**Calculated effective hole mass, band gap and effective electron mass of crystals that contain magnesium**

For 7 crystals that contain magnesium, we calculated the effective hole mass, band gap and effective electron mass with vdW-DF-cx in SIESTA 5.4.2, and the results are collected in the table below. Each structure had been relaxed with r2SCAN before the present calculations.

\begin{tabular}{lrrr}
\hline
crystal & hole mass (mₑ) & band gap (eV) & electron mass (mₑ) \\
\hline
MgGe3O7 (C2) & 4.0 & 2.76 & 0.304 \\
MgZn5O6 (C222) & 0.6 & 1.22 & 0.194 \\
Mg2Cd2HgSe5 (C2) & 0.3 & 1.14 & 0.114 \\
Mg2Cd2HgTeSe4 (C2) & 0.3 & 1.07 & 0.108 \\
Mg2Cd2HgTe2Se3 (P1) & 0.3 & 1.03 & 0.105 \\
Mg2Cd2HgTe3Se2 (C2) & 0.3 & 1.03 & 0.103 \\
Mg2Cd2HgTe5 (C2) & 0.2 & 1.14 & 0.103 \\
\hline
\end{tabular}

Crystals with a larger effective electron mass tend to have a larger band gap as well. Exceptions do occur. Mg2Cd2HgTeSe4 has a larger effective electron mass than Mg2Cd2HgTe5 (0.108 mₑ against 0.103 mₑ), yet its band gap is smaller (1.07 eV against 1.14 eV). The 4 crystals that contain selenium have a mean band gap of 1.07 eV, compared with 1.71 eV for the rest.